## Survey of point defects in crystals that contain sulfur with respect to distance to the site's neighbours and change in volume per atom

Calculations with PBE in SIESTA were carried out for 11 point defects in crystals that contain sulfur. The table gives the resulting distance to the site's neighbours and change in volume per atom.

<table>
<tr><th>crystal</th><th>crystal structure</th><th>defect</th><th>mean distance to neighbours (Å)</th><th>change in volume (%)</th></tr>
<tr><td>ZrHfGe2S8</td><td>P422</td><td>6.25% N</td><td>1.93</td><td>-1.16</td></tr>
<tr><td>PdPtS2</td><td>Pmmm</td><td>16.7% P</td><td>2.31</td><td>-0.21</td></tr>
<tr><td>Cu2ZnSnS4</td><td>I-4</td><td>12.5% Mn, −0.8% biaxial strain in the (001) plane</td><td>2.37</td><td>1.21</td></tr>
<tr><td>Be3HgS4</td><td>Cm</td><td>16.7% Ga</td><td>2.46</td><td>6.71</td></tr>
<tr><td>ZnCuS2</td><td>P-4m2</td><td>25% In</td><td>2.49</td><td>3.57</td></tr>
<tr><td>MgCd4Se4S</td><td>Imm2</td><td>12.5% As</td><td>2.65</td><td>-0.14</td></tr>
<tr><td>SrS</td><td>rock salt</td><td>O-doped, cell of 32 atoms</td><td>2.84</td><td>-2.25</td></tr>
<tr><td>ZnHg2SeS2</td><td>P3m1</td><td>12.5% Br</td><td>2.99</td><td>3.29</td></tr>
<tr><td>PbS2</td><td>Ibam</td><td>Sb-doped, +1% biaxial strain in the (100) plane, cell of 24 atoms</td><td>3.02</td><td>0.06</td></tr>
<tr><td>Pb2SeS</td><td>P4/nmm</td><td>25% P</td><td>3.03</td><td>-1.05</td></tr>
<tr><td>La2PbS4</td><td>I-42d</td><td>Au-doped, cell of 28 atoms</td><td>3.04</td><td>-0.16</td></tr>
</table>

- No crystal in the table exceeds the distance to the site's neighbours of Au-doped La2PbS4, which is 3.04 Å, and none falls below that of ZrHfGe2S8 with 6.25% N, which is 1.93 Å.
- Sorting the crystals by distance to the site's neighbours does not bring out any consistent trend in the change in volume per atom.
- For the 3 crystals that contain lead, the distance to the site's neighbours averages 3.03 Å. The corresponding figure for the other crystals is 2.50 Å.
- ZnHg2SeS2 with 12.5% Br and Pb2SeS with 25% P have nearly the same distance to the site's neighbours (2.99 Å and 3.03 Å), yet their changes in volume per atom differ clearly, at 3.29 % and -1.05 %.